Calculated minimum direct gap, electron affinity and ionisation energy of films that contain calcium

Calculated values of minimum direct gap, electron affinity and ionisation energy are tabulated for 15 films that contain calcium. The method is HSE06@PBE and the program GPAW 26.7.0. All structures were first relaxed using PBE.

```
crystal            crystal structure                     film  minimum direct gap (eV)  electron affinity (eV)  ionisation energy (eV)
Ca2ClF3(111)                       –  13 Å, Cl at the surface                      6.8                     2.8                     9.6
CaMgS2(001)                        –  10 Å, Ca at the surface                      3.9                     1.4                     5.3
Ca2Zn2SeS3(11-20)               P3m1                    8.3 Å                      3.3                     2.6                     5.9
CaSO4(110)                     F-43m                    6.0 Å                      6.8                     1.9                     8.8
CaMgH4(100)                   P2_1/m                   11.5 Å                      4.2                     2.7                     6.5
BaSr2CaO4(11-20)                   –   8 Å, Ca at the surface                      3.3                     1.3                     4.6
CaClF(11-20)                P6_3/mmc                    7.8 Å                      6.8                     1.4                     8.3
Ca3BN3(110)                   P4/mmm                   10.1 Å                      1.8                     1.8                     3.6
Ca2BrF3(111)                       –  13 Å, Br at the surface                      5.4                     2.9                     8.3
KCaCO3F(11-20)                 P-6m2                   12.9 Å                      5.6                     1.5                     7.1
CaMgC4(010)                       Cm                    5.5 Å                      3.7                     2.9                     6.6
CaH2(100)                       Pnma                   11.8 Å                      4.5                     1.7                     5.9
CaHF(110)               half-Heusler                    9.7 Å                      5.3                     0.8                     5.7
CaLiAs(10-10)                  P-62m                   12.4 Å                      1.4                     1.9                     3.3
CaSe(001)                  rock salt                   17.9 Å                      3.3                     2.1                     5.4
```

Crystals with a higher ionisation energy mostly have a larger minimum direct gap as well. Compare CaMgC4(010) with CaHF(110): the ionisation energy is 6.6 eV and 5.7 eV respectively, so CaMgC4(010) has the higher ionisation energy, yet its minimum direct gap is smaller (3.7 eV against 5.3 eV). The tendency also fails for Ca2Zn2SeS3(11-20) and CaMgS2(001). Although Ca2Zn2SeS3(11-20) has the higher ionisation energy of the two (5.9 eV, against 5.3 eV for CaMgS2(001)), its minimum direct gap is smaller: 3.3 eV as opposed to 3.9 eV.